### Films that contain indium: electron affinity and ionisation energy

This table covers 14 films that contain indium. It gives their electron affinity and ionisation energy, calculated with PBEsol. The program was GPAW. A relaxation with PBE preceded these calculations.

| crystal | crystal structure | film | electron affinity (eV) | ionisation energy (eV) |
|---|---|---|---|---|
| SrIn2SbP(11-20) | P6_3mc | 8.8 Å | 3.446 | 3.686 |
| In3SbAsP(100) | Imm2 | 4.4 Å | 3.729 | 4.734 |
| GaInBiAs(11-20) | R3m | 8.9 Å | 3.820 | 4.374 |
| GaInSb2(11-20) | P3m1 | 9.1 Å | 3.901 | 4.826 |
| InAuSb2(11-20) | R3m | 6.8 Å | 3.962 | 4.146 |
| GaInO3(0001) | R-3 | 4.8 Å | 4.179 | 5.416 |
| AgInTe2(100) | P-42_1m | 14.7 Å | 4.312 | 5.098 |
| GaIn2Sb2As(010) | Cm | 6.7 Å | 4.329 | 4.699 |
| In3BiP2(100) | – | 7 Å, P at the surface | 4.380 | 4.462 |
| InCuSe2(110) | I-42d | 8.3 Å | 4.486 | 5.065 |
| In2CO(11-20) | P3m1 | 7.4 Å | 4.909 | 4.933 |
| GaInTe2(11-20) | R-3m | 8.6 Å | 4.909 | 5.014 |
| GaInN2(11-20) | – | 7 Å, Ga at the surface | 4.917 | 5.736 |
| In2Se3(0001) | R-3c | 12.6 Å | 5.932 | 6.176 |

As a rule, the electron affinity is larger where the ionisation energy is higher. The rule is not strict. Not every pair fits. For GaInO3(0001) the ionisation energy is 5.416 eV and the electron affinity is 4.179 eV. For In2CO(11-20) they are 4.933 eV and 4.909 eV. The electron affinity of GaInO3(0001) is smaller, although its ionisation energy is higher. The electron affinity ranges from 3.446 eV for SrIn2SbP(11-20) to 5.932 eV for In2Se3(0001).